## Calculated longitudinal speed of sound, refractive index, elastic constant C33 and band gap for crystals of space group R3m

For 14 crystals of space group R3m we have calculated the longitudinal speed of sound, refractive index, elastic constant C33 and band gap with PBE, using VASP, and the results are collected in the following table.

```
crystal    longitudinal speed of sound (km/s)  long-wavelength refractive index  C33 (GPa)  band gap (eV)
ScAlO3                                    9.2                              2.02     290.61            4.0
Sc2AlGaN4                                 8.8                              3.01     461.39            0.7
ScAlN2                                    8.5                              2.44     321.78            3.0
SrTiO3                                    6.4                              2.43     234.03            2.1
AlBSbP                                    6.4                              3.26     197.97            0.8
KNbO3                                     5.7                              2.26     193.89            2.5
BaTiO3                                    5.1                              2.35     196.80            2.6
ZrHfPb2O6                                 4.8                              2.41     181.96            3.1
CuSbSO                                    4.2                              3.21      75.07            0.6
RbScPBr                                   4.0                              2.44      61.05            2.1
HfZnP2                                    3.9                              3.45      95.54            0.5
NaLiBrCl                                  3.8                              1.70      46.65            4.5
CsScPBr                                   3.6                              2.48      63.20            1.8
NaCu3SO                                   3.3                              2.28      45.29            1.9
```

Of the crystals in the table, ScAlO3 has the highest longitudinal speed of sound, 9.2 km/s, and NaCu3SO the lowest, 3.3 km/s. We can see a general tendency here: where the elastic constant C33 is higher, the longitudinal speed of sound is mostly higher as well. The tendency does not hold for Sc2AlGaN4 and ScAlO3. With a higher elastic constant C33 (461.39 GPa against 290.61 GPa), Sc2AlGaN4 still has a lower longitudinal speed of sound (8.8 km/s against 9.2 km/s). If we separate out the 4 crystals that contain aluminium, their mean longitudinal speed of sound comes to 8.2 km/s, compared with 4.5 km/s for the others.